Using VASP with rVV10, we computed the mean nearest-neighbour distances of 20 crystals that contain boron, and the table reports the results. Only the mean atomic mass is not a computed quantity here, as it is determined by the formula.

| crystal | mean atomic mass (u) | mean nearest-neighbour distance (Å) |
|---|---|---|
| AlB2N3 (R32) | 15.1 | 1.5356 |
| Ga2B2AsN3 (Pmm2) | 34.8 | 1.7297 |
| B4C (R-3m) | 11.1 | 1.6211 |
| AlBN2 (Amm2) | 16.5 | 1.5581 |
| Mg3BN3 (P4/mmm) | 18.0 | 1.7636 |
| AlB2SbN2 (Cm) | 33.1 | 1.6682 |
| AlBSeC (P3m1) | 32.2 | 2.0943 |
| BN (zinc blende) | 12.4 | 1.5748 |
| InB2N3 (P-6m2) | 29.7 | 1.8103 |
| AlBP2 (P-6m2) | 24.9 | 2.1093 |
| InB2N3 (R32) | 29.7 | 1.5810 |
| B4SbN3 (Amm2) | 25.9 | 1.5467 |
| BN (wurtzite) | 12.4 | 1.5721 |
| BSbN2 (C2/m) | 40.1 | 1.6270 |
| AlBAs2 (P3m1) | 46.9 | 2.2481 |
| FeCoNi2B2 (Fmm2) | 42.3 | 2.1368 |
| RuBN2 (P-6m2) | 35.0 | 1.7544 |
| BPO4 (I-4) | 17.6 | 1.4892 |
| BAs (Fmm2) | 42.9 | 1.9642 |
| B2AsN (P-6m2) | 27.6 | 1.7719 |

Crystals with a higher mean atomic mass tend to have a larger mean nearest-neighbour distance as well, although the trend is not strict. BSbN2 runs against this trend. Its mean atomic mass is higher than that of AlBP2 (40.1 u against 24.9 u), yet its mean nearest-neighbour distance is smaller (1.6270 Å against 2.1093 Å). The mean nearest-neighbour distance ranges from 1.4892 Å for BPO4 to 2.2481 Å for AlBAs2.